Computed degree of spin polarisation near the Fermi level, density of states near the Fermi level and maximum atomic spin moment of crystals that contain cobalt

The following table gives the degree of spin polarisation near the Fermi level, density of states near the Fermi level and maximum atomic spin moment of 12 crystals that contain cobalt. The values are results of WC calculations carried out in FLEUR MaX-R8.1. The structures used here come from an earlier relaxation carried out with r2SCAN. Unlike the other quantities, the mean atomic mass requires no calculation beyond the formula.

| crystal | mean atomic mass (u) | degree of spin polarisation (%) | DOS within 0.2 eV of the Fermi level (states/eV per atom) | max. spin moment of an atom (μB) |
|---|---|---|---|---|
| CoRu (NiAs type) | 80.0 | 15 | 1.40 | 1.24 |
| Fe3Co2Ni (P4/mmm) | 57.3 | 72 | 1.07 | 2.77 |
| CoRu3 (Pmm2) | 90.5 | 1 | 1.04 | 0.48 |
| Co7Ni (Pmm2) | 58.9 | 61 | 0.85 | 1.67 |
| Mn2AlCo4Ge (P4/mmm) | 55.7 | 94 | 0.41 | 2.77 |
| Fe7Co (Im-3m) | 56.2 | 29 | 0.80 | 2.46 |
| Co6WMo (P-6m2) | 79.2 | 2 | 0.77 | 0.37 |
| CoSi (CsCl type) | 43.5 | 57 | 0.89 | 0.52 |
| CoCu (NiAs type) | 61.2 | 63 | 0.95 | 1.61 |
| CoCu (CsCl type) | 61.2 | 66 | 0.91 | 1.46 |
| MnCo5Pd2 (I4/mmm) | 70.3 | 59 | 1.08 | 3.21 |
| CoRu (CsCl type) | 80.0 | 39 | 1.94 | 1.52 |

On the whole, the maximum atomic spin moment is larger where the degree of spin polarisation near the Fermi level is higher. An exception is CoCu (CsCl type): its degree of spin polarisation near the Fermi level is higher than that of Fe7Co (66 % against 29 %), yet its maximum atomic spin moment is smaller (1.46 μB against 2.46 μB).

The same holds for CoCu (NiAs type) relative to MnCo5Pd2. Its degree of spin polarisation near the Fermi level is higher (63 % against 59 %), while its maximum atomic spin moment is smaller (1.61 μB against 3.21 μB). Mn2AlCo4Ge shows the highest degree of spin polarisation near the Fermi level in the table (94 %), CoRu3 the lowest (1 %). The 3 crystals that contain ruthenium have a mean degree of spin polarisation near the Fermi level of 18 %, the remainder one of 56 %.